Crystals that contain sodium: band gaps

The band gaps in this table were calculated for 11 crystals that contain sodium with TPSS. The calculations were run in Quantum ESPRESSO. Structural relaxation had been done earlier, with PBE. The mean atomic mass is included for comparison. It follows from the formula and was not calculated.

| crystal | structure | band gap (eV) | mean atomic mass (u) |
|---|---|---|---|
| Na2PtC2 | P-3m1 | 0.306 | 53 |
| NaLiTa2O6 | R3 | 3.507 | 49 |
| Na2TaNbO6 | R3 | 2.876 | 42 |
| Na4IN | P-6m2 | 0.000 | 39 |
| NaNbO3 | Amm2 | 2.305 | 33 |
| Na4BrN | P-6m2 | 0.000 | 31 |
| NaS | P-62m | 1.056 | 28 |
| NaS | CsCl type | 0.000 | 28 |
| NaLiTi4O6 | P-3m1 | 0.000 | 26 |
| Na4NCl | P-6m2 | 0.000 | 24 |
| Na7LiB4O10 | P1 | 4.050 | 17 |

For the crystals listed, the mean atomic mass and the band gap appear to be unrelated in any clear way. Among the 5 crystals that contain oxygen, the band gap averages 2.548 eV, while the others average 0.227 eV.